Using UPET 0.3.1 with PET-OMAD-S, the bulk modulus, Debye temperature, longitudinal speed of sound and mean nearest-neighbour distance were calculated for 12 crystals of space group Pm, and the results are collected below.

```
crystal      bulk modulus (GPa)  elastic Debye temperature (K)  longitudinal speed of sound (km/s)  mean nearest-neighbour distance (Å)
Si5PbN8                     165                            649                               7.777                                1.766
Hf2Si3GeN8                  190                            451                               6.715                                1.797
AlGa4In3N8                  159                            495                               6.461                                1.966
Al2In3AsPN3                  88                            334                               5.160                                2.125
TaNbC2                      266                            496                               6.423                                2.129
YScIn2N4                    174                            528                               6.607                                2.298
Zn4TeSeS2                    63                            278                               4.461                                2.373
AlGa3As2P2                   72                            364                               5.384                                2.381
Ti3VSi4                     152                            641                               7.935                                2.449
TaNb3BiAsP2                 161                            360                               5.254                                2.572
Sr3CaBr2N2                   49                            308                               4.508                                2.677
Ba4ICl7                      33                            179                               3.358                                3.116
```

Of all entries, the Debye temperature is highest for Si5PbN8, at 649 K, and lowest for Ba4ICl7, at 179 K. Crystals with a higher longitudinal speed of sound tend to have a higher Debye temperature as well.

The tendency does not hold for Hf2Si3GeN8 compared with TaNbC2. Although the longitudinal speed of sound of Hf2Si3GeN8 is higher, 6.715 km/s as opposed to 6.423 km/s, its Debye temperature of 451 K is lower than the 496 K of TaNbC2. A mean Debye temperature of 580 K is found for the 3 entries that contain silicon, as against 371 K for the others.